**Calculated change in volume per atom and distance to the site's neighbours of point defects in crystals that contain zirconium**

Using MACE, MACE-MPA-0 calculations were carried out for 10 point defects in crystals that contain zirconium. The table holds their calculated change in volume per atom and distance to the site's neighbours.

```
crystal     crystal structure                                               defect  change in volume (%)  mean distance to neighbours (Å)
Zr                       Cmcm  6.25% Ca, −1.5% biaxial strain in the (10-10) plane                  1.16                            3.266
ZrHf2N4                   R3m                                              12.5% O                  0.74                            2.235
ZrHfTiN3                 Imm2                                              16.7% C                  0.73                            2.220
ZrAl3                  I4/mmm                           Zn-doped, cell of 32 atoms                  0.00                            2.896
Ba2ZrPbO6              P4/mmm                           Sb-doped, cell of 40 atoms                 -0.11                            2.043
ZrNb2             cubic Laves                                               25% Hf                 -0.47                            3.284
ZrGa2                    Cmmm                                             12.5% Zn                 -0.59                            2.927
Zr2Hf3C2N3                R3m                                               25% Ta                 -1.21                            2.254
ZrTi2O                   Cmmm                                                25% W                 -2.05                            3.076
ZrHfAl                   Ima2                                                25% W                 -4.72                            3.179
```

The largest distance to the site's neighbours in the table belonged to ZrNb2 with 25% Hf (3.284 Å), the smallest to Sb-doped Ba2ZrPbO6 (2.043 Å). In this set, the distance to the site's neighbours did not follow the change in volume per atom in any clear way.